### Computed band gaps of crystals of space group P-4m2 that contain oxygen

The following table presents the band gaps of 11 crystals of space group P-4m2 that contain oxygen, as calculated with PBE using FLEUR MaX-R8.1. Structural relaxation preceded these calculations and was performed with LDA. The mean atomic mass follows from the formula of each compound and is included for reference, not as a calculated result.

| crystal | band gap (eV) | mean atomic mass (u) |
|---|---|---|
| Hf3SnO8 | 2.86 | 65.18 |
| LaTaO4 | 2.04 | 63.98 |
| ZrHf3O8 | 4.39 | 62.89 |
| YTaO4 | 2.43 | 55.64 |
| ZrHfO4 | 4.27 | 55.62 |
| LuNbO4 | 1.31 | 55.31 |
| ZnCdO2 | 0.00 | 52.45 |
| ZrNbO4 | 0.00 | 41.35 |
| YNbO4 | 1.70 | 40.97 |
| ZnCuO2 | 0.00 | 40.23 |
| ScNbO4 | 1.89 | 33.64 |

In general, the mean atomic mass tends to be higher where the band gap is larger. ScNbO4 and ZnCdO2 do not follow the tendency. The band gap is 1.89 eV for ScNbO4 and 0.00 eV for ZnCdO2, so larger for ScNbO4, while the mean atomic mass of ScNbO4 (33.64 u) is lower than that of ZnCdO2 (52.45 u). Among the crystals in the table, 3 contain hafnium. Their mean band gap is 3.84 eV, compared with 1.17 eV for the remainder.